**Calculated density, net spin moment per atom and volume per atom of crystals that contain nickel**

For 8 crystals that contain nickel, the table gives density, net spin moment per atom and volume per atom. The values come from PBEsol calculations that I run in the unnamed code. No calculation goes into the mean atomic mass. The formula fixes it.

| crystal | structure | density (g/cm³) | net moment per atom (μB) | mean atomic mass (u) | volume per atom (Å³) |
|---|---|---|---|---|---|
| TiNiBi2Te6 | R3 | 7.43 | 0.13 | 129 | 28.85 |
| NiPt | R-3m | 16.19 | 0.51 | 127 | 13.02 |
| NiAuF6 | P-3 | 5.94 | 0.13 | 46 | 12.92 |
| InNi4 | P-6m2 | 9.21 | 0.37 | 70 | 12.61 |
| Fe2NiIr | P4/mmm | 12.56 | 1.67 | 91 | 11.98 |
| FeNi | Pmmn | 8.79 | 1.57 | 57 | 10.82 |
| Fe3CoNi8 | Pmmm | 9.10 | 1.22 | 58 | 10.59 |
| Ni2CuO4 | spinel | 6.18 | 0.11 | 35 | 9.40 |

The density and the net spin moment per atom mostly go together. A higher density usually comes with a larger net spin moment per atom. Compare NiPt with FeNi. The density is 16.19 g/cm³ for NiPt and 8.79 g/cm³ for FeNi. The net spin moment per atom is 0.51 μB and 1.57 μB. So NiPt has the higher density and yet the smaller net spin moment per atom. Fe2NiIr has the largest net spin moment per atom in the table, 1.67 μB, and Ni2CuO4 the smallest, 0.11 μB.